Crystals of space group Imm2 and their minimum direct gap, formation energy and mean nearest-neighbour distance

The table holds 17 crystals of space group Imm2. It lists their minimum direct gap, formation energy and mean nearest-neighbour distance. VASP 6.6.1 was used to compute these with r2SCAN.

```
crystal     minimum direct gap (eV)  formation energy (eV/atom)  mean nearest-neighbour distance (Å)
Si2Ge3Sn                       0.81                        0.05                                2.432
Hf2SiGeO8                      3.16                       -3.01                                1.857
LaAl2BiO6                      3.96                       -2.99                                1.985
SiGe5                          0.90                        0.01                                2.419
TiSi4C5                        1.53                       -0.28                                1.897
In2BAsP2                       0.92                       -0.18                                2.199
Al2GaSb2As                     0.92                       -0.32                                2.536
Hg2PbTe2Se                     0.69                       -0.23                                2.827
B3Sb2As                        1.45                        0.22                                2.143
Sr2CdWO6                       3.56                       -2.58                                2.112
BaSrTi2O6                      2.39                       -3.47                                2.080
In2BP3                         0.86                       -0.17                                2.185
MgCd2S3                        2.24                       -1.08                                2.478
Al4GaP5                        1.95                       -0.70                                2.367
Zn3Cd2O5                       0.48                       -1.44                                2.015
Ga2Se2S                        1.87                       -0.74                                2.304
Ga2BAs2P                       0.91                       -0.25                                2.184
```

The highest formation energy belongs to B3Sb2As, with 0.22 eV/atom. The lowest belongs to BaSrTi2O6, with -3.47 eV/atom. The formation energy mostly falls as the minimum direct gap grows. A few crystals may break this pattern.

Compare B3Sb2As with Zn3Cd2O5. The minimum direct gap is larger for B3Sb2As, at 1.45 eV against 0.48 eV. The formation energy of B3Sb2As, 0.22 eV/atom, is nevertheless higher than that of Zn3Cd2O5, -1.44 eV/atom. Consider the 5 crystals that contain oxygen. On average their formation energy is -2.70 eV/atom. The other crystals average -0.31 eV/atom.